# Tabulated formation energy, density and volume per atom for crystals of space group F-43m

For 9 crystals of space group F-43m, the formation energy, density and volume per atom were calculated with PBEsol in VASP 6.6.1, and the results are collected in the following table. The mean atomic mass given in the table is not a result of the calculations but follows directly from the formula.

| crystal | mean atomic mass (u) | formation energy (eV/atom) | density (g/cm³) | volume per atom (Å³) |
|---|---|---|---|---|
| InAu4Sb | 171 | -0.0104 | 14.212 | 19.95 |
| MnCoNi2 | 58 | 0.0984 | 8.807 | 10.90 |
| YNbMo4 | 94 | 0.1000 | 8.747 | 17.90 |
| ZrSn5N8 | 57 | -0.2136 | 7.126 | 13.26 |
| Sc2CuSn | 68 | -0.0531 | 5.849 | 19.32 |
| GaMo4S8 | 55 | -0.8689 | 5.223 | 17.36 |
| In5CuS8 | 64 | -0.5723 | 4.892 | 21.68 |
| BaAlAgH6 | 31 | -0.1869 | 4.102 | 12.51 |
| AlBSF4 | 21 | -1.7510 | 3.005 | 11.51 |

The volume per atom ranges from 10.90 Å³ for MnCoNi2 to 21.68 Å³ for In5CuS8. Crystals with a larger volume per atom tend to have a higher mean atomic mass as well. Comparison of GaMo4S8 with MnCoNi2 shows a departure from this pattern. The volume per atom of GaMo4S8 is larger (17.36 Å³ compared with 10.90 Å³), whereas its mean atomic mass is lower (55 u compared with 58 u).